We calculate the effective electron mass and mean nearest-neighbour distance of 10 crystals that contain silver with PBEsol in GPAW, and the table below gives the results.

| crystal | structure | electron mass (mₑ) | mean nearest-neighbour distance (Å) |
|---|---|---|---|
| LiAgB2H8 | P3m1 | 0.7 | 1.35 |
| LuAgO2 | R-3m | 0.5 | 2.09 |
| Rb2AgSbBr6 | Fm-3m | 0.3 | 2.98 |
| CaAgTeF | P4/nmm | 0.2 | 2.62 |
| Ag2GePbSe4 | I-4 | 0.4 | 2.52 |
| Rb2InAgCl6 | Fm-3m | 0.3 | 2.75 |
| LaYAg2W4O16 | C2 | 1.3 | 1.91 |
| Rb2AgBiCl6 | Fm-3m | 0.4 | 2.86 |
| Rb3Ag3As2 | R-3m | 0.3 | 2.92 |
| CdAgPO4 | Cmcm | 0.4 | 1.76 |

In most cases, a larger effective electron mass goes with a smaller mean nearest-neighbour distance. LuAgO2 and CdAgPO4 go against this tendency: LuAgO2 has the larger effective electron mass (0.5 mₑ against 0.4 mₑ), yet its mean nearest-neighbour distance is larger, 2.09 Å against 1.76 Å. The mean nearest-neighbour distance ranges from 1.35 Å for LiAgB2H8 to 2.98 Å for Rb2AgSbBr6.